Crystals with the half-Heusler structure: calculated lattice parameter a and transverse speed of sound

Listed below are 9 crystals with the half-Heusler structure together with their lattice parameter a and transverse speed of sound. These values were obtained from calculations with LDA performed in ABINIT.

| crystal | a (Å) | transverse speed of sound (km/s) |
|---|---|---|
| LiZnN | 4.78 | 4.41 |
| LiZnP | 5.60 | 3.90 |
| ZrCoP | 5.60 | 3.68 |
| NbFeAs | 5.59 | 3.55 |
| ZrCoAs | 5.72 | 3.41 |
| LiZnAs | 5.79 | 3.09 |
| NbFeBi | 5.97 | 2.38 |
| LiAgS | 5.82 | 2.20 |
| LiCdBi | 6.71 | 1.60 |

In most cases, a higher transverse speed of sound was accompanied by a smaller lattice parameter a. A comparison of LiZnP and NbFeAs gave a contrary result: LiZnP had a higher transverse speed of sound (3.90 km/s, against 3.55 km/s for NbFeAs), but its lattice parameter a was larger (5.60 Å, against 5.59 Å). The transverse speed of sound was highest for LiZnN, at 4.41 km/s, and lowest for LiCdBi, at 1.60 km/s.